Computed effective hole mass, mean nearest-neighbour distance and density for crystals that contain nitrogen

The effective hole mass, mean nearest-neighbour distance and density in this table came from PBEsol calculations run in GPAW, one for each of the 12 crystals that contain nitrogen.

| crystal | structure | hole mass (mₑ) | mean nearest-neighbour distance (Å) | density (g/cm³) |
|---|---|---|---|---|
| In2B3N5 | Imm2 | 0.759 | 1.689 | 6.2 |
| Al2InN3 | Cmc2_1 | 0.559 | 1.940 | 4.9 |
| HfGe5N8 | R-3m | 0.385 | 1.949 | 7.3 |
| Sc3Al2InN6 | Cm | 0.367 | 2.112 | 5.1 |
| InAlN2 | Cm | 0.460 | 1.961 | 5.5 |
| YAl2InN4 | P2/m | 0.578 | 2.138 | 6.0 |
| Al5GaN6 | P31m | 0.631 | 1.902 | 3.7 |
| YTlGe2N4 | I-4 | 0.937 | 2.025 | 7.2 |
| ScAlN2 | C2/m | 0.414 | 2.096 | 4.2 |
| GaInN2 | R-3m | 0.596 | 2.193 | 8.0 |
| ZrSi3Ge2N8 | Pm | 1.260 | 1.785 | 4.2 |
| HfSnN2F2 | P-4m2 | 1.575 | 2.119 | 8.6 |

Knowing the density of a crystal in this set told us little about its effective hole mass. HfGe5N8 and YTlGe2N4 had nearly the same density, 7.3 g/cm³ and 7.2 g/cm³, but clearly different effective hole masses, 0.385 mₑ and 0.937 mₑ. The 6 crystals that contain aluminium had a mean effective hole mass of 0.502 mₑ, compared with 0.919 mₑ for the others.